For 17 point defects in crystals that contain boron, we calculate the substitution energy and change in volume per atom with MACE-MPA-0, running the calculations in MACE 0.3.16, and collect the results in the table below.

```
crystal     crystal structure                      defect  substitution energy (eV)  change in volume (%)
KZn2BCl2O3                R32  Se-doped, cell of 36 atoms                     2.904                   0.0
Al2GaBP3N                Amm2   C-doped, cell of 32 atoms                     1.969                   0.4
VB2                    P6/mmm   N-doped, cell of 24 atoms                     1.841                  −0.8
Fe6Ge2B                 P-62m  Sb-doped, cell of 27 atoms                     1.129                   2.9
GaBO3                    R-3c  Sn-doped, cell of 40 atoms                     0.988                   2.0
ThIr3B2                P6/mmm  Fe-doped, cell of 36 atoms                     0.710                  −0.8
Sr2BBrN2                 R-3m   O-doped, cell of 24 atoms                     0.496                  −3.5
LaB4C2                   Amm2  Ce-doped, cell of 28 atoms                     0.441                  −0.8
Fe2MoB4                  Immm   W-doped, cell of 35 atoms                     0.390                  −0.1
ThNi2B2C               I4/mmm  Fe-doped, cell of 30 atoms                     0.324                  −0.1
FeB4                     Pnnm  Co-doped, cell of 40 atoms                     0.298                   0.3
Ru3OsB8                  Amm2  Mn-doped, cell of 36 atoms                     0.126                  −0.9
TiNbB2                   Amm2  Ta-doped, cell of 28 atoms                     0.082                   0.5
ZrB2                   P6/mmm  Hf-doped, cell of 24 atoms                    −0.091                  −0.5
TaB2                   P6/mmm  Nb-doped, cell of 24 atoms                    −0.162                   0.7
OsB2                     Pmmn  Mn-doped, cell of 24 atoms                    −0.310                  −1.3
ScB2                   P6/mmm   O-doped, cell of 24 atoms                    −0.677                   1.2
```

No crystal here has a change in volume per atom above that of Sb-doped Fe6Ge2B, 2.9 %, and none falls below that of O-doped Sr2BBrN2, −3.5 %. The substitution energies scatter without a clear trend when we order the crystals by change in volume per atom. The 3 crystals that contain iron have a mean change in volume per atom of 1.0 %, while the others average −0.3 %.

The defects carry no charge. Their energies treat atoms as exchanged with the pure elements.